# Ionisation energy and band gap in a set of films with (100) faces

Listed here are 16 films with (100) faces together with their ionisation energy and band gap, each value having been calculated at the PBE level in GPAW 26.7.0.

```
crystal	crystal structure	film	ionisation energy (eV)	band gap (eV)
KAlF4(100)	I-4m2	14.6 Å	8.9	6.2
CO2(100)	P4_12_12	6.1 Å	9.4	5.0
ZrO2(100)	P4_2/mnm	9.8 Å	7.5	3.9
HfO2(100)	P4_2/nmc	21.6 Å	5.8	3.8
Sr2HfTiO6(100)	I4/m	5.7 Å	5.3	3.5
GaAlAs2(100)	Pmn2_1	4.1 Å	5.6	1.9
Al2InAs2P(100)	Imm2	4.1 Å	5.5	1.9
LiAg3Cl4(100)	C2/m	12.8 Å	6.1	1.7
AlIn2AsP2(100)	Imm2	8.3 Å	5.3	1.5
Li3PSe4(100)	I-42m	14.9 Å	5.3	1.3
SiSn(100)	Pmma	6.3 Å, H-capped	4.7	1.3
Ga5Sb4As(100)	Imm2	4.3 Å	4.9	1.0
GaCuS2(100)	Pmn2_1	5.7 Å	5.3	1.0
AlGa4As5(100)	I-4	9.1 Å	4.5	0.9
TiSiO4(100)	Pmn2_1	4.2 Å	6.6	0.6
Si5Ge2C(100)	I-4	13.2 Å	4.8	0.4
```

A larger band gap is usually accompanied by a higher ionisation energy in this table. An exception is Sr2HfTiO6(100) compared with TiSiO4(100). Its band gap is larger: 3.5 eV versus 0.6 eV. Its ionisation energy is lower: 5.3 eV versus 6.6 eV.